Computed values of Debye temperature, elastic constant C33 and density: crystals of space group P4/mmm

Calculations with PBE in VASP 6.6.1 gave the Debye temperature, elastic constant C33 and density shown here for 14 crystals of space group P4/mmm.

```json
[
  {"crystal": "SrCdF4", "elastic Debye temperature (K)": 276, "C33 (GPa)": 140.2, "density (g/cm³)": 5.0},
  {"crystal": "AlGeAsSe", "elastic Debye temperature (K)": 368, "C33 (GPa)": 179.8, "density (g/cm³)": 5.2},
  {"crystal": "MgIn3", "elastic Debye temperature (K)": 150, "C33 (GPa)": 52.5, "density (g/cm³)": 6.0},
  {"crystal": "Li2PbAsN", "elastic Debye temperature (K)": 282, "C33 (GPa)": 120.7, "density (g/cm³)": 6.3},
  {"crystal": "Ba2ScTaO6", "elastic Debye temperature (K)": 497, "C33 (GPa)": 237.7, "density (g/cm³)": 6.9},
  {"crystal": "Zr2SnPbO6", "elastic Debye temperature (K)": 447, "C33 (GPa)": 295.4, "density (g/cm³)": 6.9},
  {"crystal": "SnPbTe2", "elastic Debye temperature (K)": 194, "C33 (GPa)": 109.9, "density (g/cm³)": 7.0},
  {"crystal": "LaIn2Sn", "elastic Debye temperature (K)": 206, "C33 (GPa)": 77.2, "density (g/cm³)": 7.3},
  {"crystal": "AlMo3", "elastic Debye temperature (K)": 402, "C33 (GPa)": 307.2, "density (g/cm³)": 8.4},
  {"crystal": "HfAl2PbO6", "elastic Debye temperature (K)": 564, "C33 (GPa)": 315.3, "density (g/cm³)": 8.6},
  {"crystal": "LaPd2Sn", "elastic Debye temperature (K)": 169, "C33 (GPa)": 98.3, "density (g/cm³)": 8.9},
  {"crystal": "LaAu3", "elastic Debye temperature (K)": 115, "C33 (GPa)": 94.3, "density (g/cm³)": 13.2},
  {"crystal": "AgPt", "elastic Debye temperature (K)": 217, "C33 (GPa)": 190.0, "density (g/cm³)": 15.2},
  {"crystal": "CoPt", "elastic Debye temperature (K)": 368, "C33 (GPa)": 305.7, "density (g/cm³)": 15.6}
]
```

Between elastic constant C33 and density there is no evident correlation here. Across the table, the density ranges from 5.0 g/cm³ for SrCdF4 to 15.6 g/cm³ for CoPt. For AlMo3 and CoPt, the elastic constant C33 is 307.2 GPa and 305.7 GPa respectively, nearly the same, whereas the density is 8.4 g/cm³ and 15.6 g/cm³. The densities given here are likely slightly low, since PBE usually gives slightly larger volumes than measured.